**Calculated maximum atomic spin moment and distance to the site's neighbours for aluminium-doped crystals**

This entry lists 12 aluminium-doped crystals together with their maximum atomic spin moment and distance to the site's neighbours, which I obtained from PBEsol calculations in the unnamed code.

```
crystal    crystal structure                      defect  max. spin moment of an atom (μB)  mean distance to neighbours (Å)
CoPt                  P4/mmm  Al-doped, cell of 32 atoms                              1.90                            2.668
MnB2                  P6/mmm  Al-doped, cell of 24 atoms                              2.12                            1.993
CdNi2O4               I4_1/a  Al-doped, cell of 28 atoms                              0.87                            1.818
Mg2HfGeO6                 R3  Al-doped, cell of 40 atoms                              0.12                            1.943
CuCSN                    R3m  Al-doped, cell of 52 atoms                              0.39                            1.730
Sr3GeO5                P-43m  Al-doped, cell of 36 atoms                              0.23                            1.775
Co                       hcp  Al-doped, cell of 36 atoms                              1.65                            2.487
MnCo7                   R-3m  Al-doped, cell of 32 atoms                              2.68                            2.422
CdSiSnO5                C2/c  Al-doped, cell of 32 atoms                              0.12                            1.763
LuScSi2O7                 C2  Al-doped, cell of 44 atoms                              0.31                            1.756
GeSnO4                    Pc  Al-doped, cell of 24 atoms                              0.24                            1.750
FeNi3             Cu3Au type  Al-doped, cell of 32 atoms                              2.86                            2.490
```

Crystals with a larger maximum atomic spin moment mostly have a larger distance to the site's neighbours as well, though not without exceptions. Al-doped CuCSN does not fit this: its maximum atomic spin moment is larger than that of Al-doped Mg2HfGeO6 (0.39 μB against 0.12 μB), yet its distance to the site's neighbours is smaller (1.730 Å against 1.943 Å). Averaged over the 3 crystals that contain cobalt, the distance to the site's neighbours is 2.526 Å. For the rest it is 1.891 Å.